The table covers 13 films with (100) faces. Their surface energy and mean nearest-neighbour distance were not measured but calculated, using MACE-MPA-0 as implemented in MACE.

| crystal | crystal structure | film | surface energy (J/m²) | mean nearest-neighbour distance (Å) |
|---|---|---|---|---|
| PaSb2(100) | P4/nmm | 4.3 Å | 0.80 | 3.0495 |
| Ca3Au(100) | Pnma | 11.7 Å | 0.53 | 3.0294 |
| HfGeSe(100) | P4/nmm | 14.7 Å | 1.16 | 2.6973 |
| In2SbAs(100) | Pmn2_1 | 6.8 Å | 0.42 | 2.6931 |
| Fe3Co2Pd(100) | Cmmm | 6.0 Å | 1.87 | 2.4664 |
| CeRh2P2(100) | P4/nmm | 8.2 Å | 1.05 | 2.4661 |
| NiPdGe(100) | Pmn2_1 | 7.8 Å | 1.23 | 2.4285 |
| Cu3SbSe4(100) | I-42m | 8.6 Å | 0.47 | 2.4274 |
| NiPdSiGe(100) | Pmn2_1 | 8.4 Å | 1.32 | 2.3624 |
| La2CuO4(100) | I4/mmm | 9.9 Å | 0.91 | 2.1665 |
| NaAuO2(100) | C2/m | 6.0 Å | 0.26 | 2.1351 |
| ZrO2(100) | P2_1/c | 5.1 Å | 1.14 | 2.0688 |
| NbSi2BiO8(100) | I-4m2 | 6.9 Å | 0.45 | 1.7394 |

The mean nearest-neighbour distance was largest for PaSb2(100) and smallest for NbSi2BiO8(100), with values of 3.0495 Å and 1.7394 Å. Across these crystals, the surface energy and the mean nearest-neighbour distance varied without any clear relation to each other. Although HfGeSe(100) and ZrO2(100) were close in surface energy, at 1.16 J/m² and 1.14 J/m², their mean nearest-neighbour distances of 2.6973 Å and 2.0688 Å were clearly apart.